### Computed maximum zone-centre phonon frequency without LO shift and mean nearest-neighbour distance for crystals of four elements

For 15 crystals of four elements, the maximum zone-centre phonon frequency without LO shift and mean nearest-neighbour distance were calculated with PET-OMat-S in UPET and are given in the table. The mean atomic mass follows from the chemical formula alone.

| crystal | max. phonon at Γ, no LO shift (cm⁻¹) | mean nearest-neighbour distance (Å) | mean atomic mass (u) |
|---|---|---|---|
| KTi2FeO6 (P4/mmm) | 690 | 2.09 | 28.7 |
| LuScAl4O8 (C2/m) | 639 | 1.89 | 32.6 |
| K2LiVS4 (Fddd) | 505 | 2.49 | 33.0 |
| VSnN2F2 (Pm) | 768 | 1.99 | 39.3 |
| CaRu2GeO6 (Fm-3m) | 724 | 2.12 | 41.1 |
| Co4AsC2Cl (P-6m2) | 530 | 2.11 | 46.3 |
| ZnCoGe2S4 (P4/mmm) | 456 | 2.31 | 49.7 |
| K2TaBiO6 (P4/mmm) | 684 | 2.21 | 56.4 |
| NaGe2BiP4 (I-4) | 367 | 2.46 | 62.6 |
| Ga2SbAs2P (Imm2) | 295 | 2.49 | 73.7 |
| AlGa2In2As5 (R3m) | 348 | 2.52 | 77.1 |
| HfTa2Nb2N5 (R-3m) | 526 | 2.21 | 79.6 |
| LaCoNiGe2 (I-4m2) | 246 | 2.55 | 80.4 |
| GaNi4Sn2Sb (I4/mmm) | 228 | 2.52 | 83.0 |
| Ge2Sb2Te4Se (Cm) | 162 | 2.79 | 108.7 |

A larger mean nearest-neighbour distance mostly goes with a lower maximum zone-centre phonon frequency without LO shift in this table. CaRu2GeO6 has a larger mean nearest-neighbour distance than LuScAl4O8, 2.12 Å against 1.89 Å. Its maximum zone-centre phonon frequency without LO shift is nevertheless higher, 724 cm⁻¹ against 639 cm⁻¹. A similar exception appears for K2TaBiO6 relative to Co4AsC2Cl. Its mean nearest-neighbour distance is larger (2.21 Å against 2.11 Å), while its maximum zone-centre phonon frequency without LO shift is higher (684 cm⁻¹ against 530 cm⁻¹).

A calculated result does not prove that a crystal can be made. Some of the crystals in this set exist only on paper.